### Crystals of three elements: calculated transverse speed of sound, formation energy, elastic constant C11 and shear modulus

I calculated transverse speed of sound, formation energy, elastic constant C11 and shear modulus for 6 crystals of three elements with PBEsol+D3(BJ), using VASP 6.6.1. The results are collected in the table below.

```
crystal           transverse speed of sound (km/s)  formation energy (eV/atom)  C11 (GPa)  shear modulus (GPa)
Al4SbAs3 (P-43m)                              3.02                      −0.251     103.35                 36.2
CuInS2 (P-4m2)                                2.25                      −0.554     129.88                 25.3
ZnBeS2 (P-4m2)                                3.64                      −0.990     162.58                 47.0
In4SbAs3 (P-43m)                              2.01                      −0.075      76.34                 23.3
InCuSe2 (P-4m2)                               1.90                      −0.334     106.66                 21.6
Ga4SbAs3 (P-43m)                              2.69                      −0.194     108.11                 40.4
```

On the whole, a higher shear modulus goes with a higher transverse speed of sound in this table. An exception is Ga4SbAs3: its shear modulus (40.4 GPa) is higher than that of Al4SbAs3 (36.2 GPa), yet its transverse speed of sound (2.69 km/s) is lower than that of Al4SbAs3 (3.02 km/s). Down the group, the transverse speed of sound drops from one member to the next: Al4SbAs3 3.02 km/s, Ga4SbAs3 2.69 km/s, In4SbAs3 2.01 km/s. I find the highest transverse speed of sound for ZnBeS2 (3.64 km/s) and the lowest for InCuSe2 (1.90 km/s). Averaged over the 3 crystals that contain indium, the transverse speed of sound is 2.05 km/s, against 3.12 km/s for the remaining ones.